Computed defect formation energy and density of states near the Fermi level for point defects in crystals that contain silicon

The table below lists the defect formation energy and density of states near the Fermi level of 17 point defects in crystals that contain silicon, as calculated with r2SCAN in VASP.

```
crystal     crystal structure                                                             defect  defect formation energy (eV)  DOS within 0.4 eV of the Fermi level (states/eV per atom)
Si2Ge3Sn                 P3m1                                   O interstitial, cell of 25 atoms                          -2.4                                                       0.05
Si2Sn                    P3m1                  Si-on-Sn antisite (site 2 of 4), cell of 36 atoms                          -0.5                                                       0.06
Si5Ge3Sn6                  Cm        Sn-on-Si antisite (next to 2 Si and 2 Sn), cell of 28 atoms                           0.2                                                       0.07
Si7Ge2SnC6                 Pm                          C vacancy (site 5 of 6), cell of 31 atoms                           2.2                                                       0.10
NaAlSi                 P4/nmm                                Si-on-Al antisite, cell of 24 atoms                           0.8                                                       0.12
Si9GeC2                    Cm                          C vacancy (site 1 of 2), cell of 23 atoms                           0.7                                                       0.12
Si5GeSnC                   Cm                         Si vacancy (site 4 of 5), cell of 31 atoms                           0.7                                                       0.15
WSi2                   I4/mmm                                   O interstitial, cell of 28 atoms                           2.1                                                       0.16
TaSi2C3                  P3m1                         Ta vacancy (site 1 of 2), cell of 47 atoms                           3.8                                                       0.16
CoNiPtSi6                P3m1                                       Ni vacancy, cell of 35 atoms                           3.0                                                       0.22
NbWSi4                   Cmmm                                 Nb-on-W antisite, cell of 36 atoms                          -0.3                                                       0.25
CoNiPt2Si4                 Pm  Co-on-Pt antisite (next to 2 Co, 2 Pt and 6 Si), cell of 32 atoms                           0.7                                                       0.26
ThCu2Si2               I4/mmm                                       Cu vacancy, cell of 24 atoms                           1.0                                                       0.27
Ta2W2Si7Ge                 Cm                         Si vacancy (site 3 of 7), cell of 35 atoms                           2.5                                                       0.29
LaIrSi3                  I4mm                                       La vacancy, cell of 24 atoms                           4.8                                                       0.32
Pd2Pt2SiGe               Pmmm                                Pt-on-Si antisite, cell of 24 atoms                           3.2                                                       0.37
ThRhSi3                  I4mm                                Si-on-Rh antisite, cell of 25 atoms                           4.3                                                       0.43
```

The data indicate that defect formation energy and density of states near the Fermi level tend to increase together. A higher defect formation energy is mostly accompanied by a higher density of states near the Fermi level. One exception is the C vacancy in Si7Ge2SnC6, compared with the Nb-on-W antisite in NbWSi4. Although the defect formation energy of the C vacancy in Si7Ge2SnC6 is higher (2.2 eV against -0.3 eV), its density of states near the Fermi level (0.10 states/eV per atom) is lower than that of the Nb-on-W antisite in NbWSi4 (0.25 states/eV per atom). Averaged over the 5 crystals that contain tin, the density of states near the Fermi level is 0.09 states/eV per atom. For the others, the average is 0.25 states/eV per atom. At 0.43 states/eV per atom, the density of states near the Fermi level of the Si-on-Rh antisite in ThRhSi3 is the highest in this set. That of the O interstitial in Si2Ge3Sn, at 0.05 states/eV per atom, is the lowest. Defect energies are stated for neutral defects, with atoms exchanged with the pure elements.